We calculated mean nearest-neighbour distance and work function for 21 films that contain palladium with PBEsol in GPAW, and the results are collected in the table below.

```
crystal           crystal structure                     film  mean nearest-neighbour distance (Å)  work function (eV)
Hf2Pd(110)                   I4/mmm                    4.6 Å                               2.6794                 4.0
Pd5PtGe3(010)                  Amm2                   11.5 Å                               2.4748                 4.8
AuPd(11-20)                       –   8 Å, Au at the surface                               2.7018                 5.2
AgPd2(0001)                       –   7 Å, Pd at the surface                               2.7851                 5.4
PdSeS(010)               P2_12_12_1                   11.5 Å                               2.2714                 4.6
Zr2ZnPd(110)                      –  10 Å, Pd at the surface                               2.8058                 4.3
NiPd(10-10)                       –   9 Å, Ni at the surface                               2.4960                 5.0
ZnAl2GaPd2(110)                   –   8 Å, Ga at the surface                               2.4887                 4.5
Ni2Pd2Si3Sn(010)                  –  11 Å, Sn at the surface                               2.3767                 4.5
NiPdSi2(010)                      –  11 Å, Si at the surface                               2.3324                 4.8
LaAl2Pd2(100)                P4/nmm                    6.6 Å                               2.5934                 3.8
PdSe2(100)                     Pa-3                   12.4 Å                               2.4603                 4.9
Pd2SiGe(100)                 Pmn2_1                    5.2 Å                               2.4118                 4.6
Zn2PdPt(001)                   Cmcm                    8.1 Å                               2.6038                 4.7
PdP2(001)                      C2/c                    9.9 Å                               2.2276                 5.1
ZnAl2HgPd2(110)                   –   8 Å, Hg at the surface                               2.5308                 4.2
AuPdSn2(11-20)                P-3m1                    4.2 Å                               2.6865                 4.4
AgAu2Pd3(11-20)                   –   8 Å, Ag at the surface                               2.7028                 4.7
SrPd2Ge2(100)                I4/mmm                    4.4 Å                               2.5665                 3.7
SrGa2CdPd(110)               P4/nmm                    4.4 Å                               2.6674                 3.1
MnFeNiPd(110)                  P4mm                    7.6 Å                               2.4582                 4.6
```

AgPd2(0001) comes out on top for work function with 5.4 eV, while SrGa2CdPd(110) sits at the bottom with 3.1 eV. We could not find any clear link between mean nearest-neighbour distance and work function in these results. AgPd2(0001) and Zr2ZnPd(110) have nearly the same mean nearest-neighbour distance (2.7851 Å and 2.8058 Å), but their values for work function differ clearly: 5.4 eV against 4.3 eV.